Listed here are 14 lithium vacancies with their defect formation energy, outward shift of the neighbours and maximum shift of a host atom. All values were calculated with PBEsol in VASP 6.6.1.

| crystal | crystal structure | defect | defect formation energy (eV) | mean outward shift of neighbours (Å) | max. shift of a host atom (Å) |
|---|---|---|---|---|---|
| Li8PbO6 | R-3 | Li vacancy (3-fold site), cell of 29 atoms | 4.23 | 0.180 | 0.20 |
| LiH2N | I-4 | Li vacancy (4-fold site), cell of 31 atoms | 3.64 | 0.129 | 0.41 |
| BaLi2Ta2O7 | I4/mmm | Li vacancy, cell of 23 atoms | 4.96 | 0.105 | 0.11 |
| LiNO3 | R-3c | Li vacancy, cell of 39 atoms | 5.13 | 0.103 | 0.12 |
| Li4GeO4 | Cmcm | Li vacancy (site 1 of 2), cell of 35 atoms | 4.32 | 0.100 | 1.18 |
| LiGaSiO4 | C2/m | Li vacancy, cell of 27 atoms | 5.20 | 0.053 | 0.06 |
| Ba3LiN | P6_3/mmc | Li vacancy, cell of 29 atoms | 0.38 | 0.012 | 0.04 |
| CaLiP | P-62m | Li vacancy, cell of 26 atoms | 2.17 | -0.011 | 0.15 |
| KLiAgI3 | Pmm2 | Li vacancy, cell of 23 atoms | 2.88 | -0.016 | 0.31 |
| LiC6 | P6/mmm | Li vacancy, cell of 41 atoms | 0.28 | -0.024 | 0.03 |
| Li14P2N6O3 | P-3 | Li vacancy (9-fold site), cell of 24 atoms | 2.20 | -0.066 | 0.35 |
| Li3Sb | P6_3/mmc | Li vacancy (9-fold site), +2.4% biaxial strain in the (0001) plane, cell of 23 atoms | 0.86 | -0.090 | 0.15 |
| LiMg2Pt | Heusler | Li vacancy, cell of 31 atoms | 0.51 | -0.104 | 0.10 |
| LiIn | CsCl type | Li vacancy, cell of 31 atoms | 0.86 | -0.137 | 0.14 |

At 5.20 eV, the defect formation energy of the Li vacancy in LiGaSiO4 is the highest in the table, while the Li vacancy in LiC6 has the lowest, 0.28 eV. There is a tendency for the outward shift of the neighbours to be larger where the defect formation energy is higher. Compared with the Li vacancy in Li8PbO6, the Li vacancy in LiGaSiO4 has the higher defect formation energy (5.20 eV against 4.23 eV), but its outward shift of the neighbours, 0.053 Å, is smaller than the 0.180 Å of the Li vacancy in Li8PbO6. Split by whether they contain oxygen, the crystals give mean values of defect formation energy of 4.34 eV for the 6 that do and 1.45 eV for those that do not.